# Calculated elastic constant C12, estimated Vickers hardness, effective hole mass and elastic constant C44 of crystals that contain gallium

This table presents the elastic constant C12, estimated Vickers hardness, effective hole mass and elastic constant C44 of 12 crystals that contain gallium. The values were computed with PBEsol using VASP 6.6.1.

| crystal | C12 (GPa) | estimated Vickers hardness (GPa) | hole mass (mₑ) | C44 (GPa) |
|---|---|---|---|---|
| GaIn5P6 (P3m1) | 48.52 | 5.1 | 0.131 | 28.01 |
| GaIn2AsP2 (I-4m2) | 28.92 | 5.2 | 0.081 | 44.07 |
| GaIn3P4 (P-4m2) | 30.52 | 5.4 | 0.137 | 46.87 |
| AlGaIn3P5 (R3m) | 47.08 | 5.6 | 0.186 | 32.78 |
| Ga3In3AsP5 (P3m1) | 44.41 | 5.8 | 0.137 | 33.95 |
| GaInP2 (R3m) | 45.12 | 6.0 | 0.161 | 35.60 |
| GaAl3As4 (P-43m) | 53.38 | 6.1 | 0.195 | 51.99 |
| AlGa2SbP2 (I-4m2) | 27.93 | 6.2 | 0.162 | 50.09 |
| Ga2InP3 (I-4m2) | 30.18 | 6.6 | 0.181 | 55.55 |
| AlGa2P3 (P3m1) | 52.09 | 7.6 | 0.243 | 44.40 |
| GaP (wurtzite) | 53.31 | 7.9 | 0.257 | 42.63 |
| Al5GaN6 (R3) | 135.68 | 17.7 | 0.679 | 106.39 |

At the upper end of the range of estimated Vickers hardnesses stands Al5GaN6 with 17.7 GPa, and at the lower end GaIn5P6 with 5.1 GPa. As a rule, those crystals whose estimated Vickers hardness is higher also have an effective hole mass that is larger. Not every crystal fits. GaInP2 has a higher estimated Vickers hardness than AlGaIn3P5 (6.0 GPa against 5.6 GPa), but a smaller effective hole mass (0.161 mₑ against 0.186 mₑ). Splitting the table into the 7 crystals that contain indium and the remainder gives mean estimated Vickers hardnesses of 5.7 GPa and 9.1 GPa, respectively.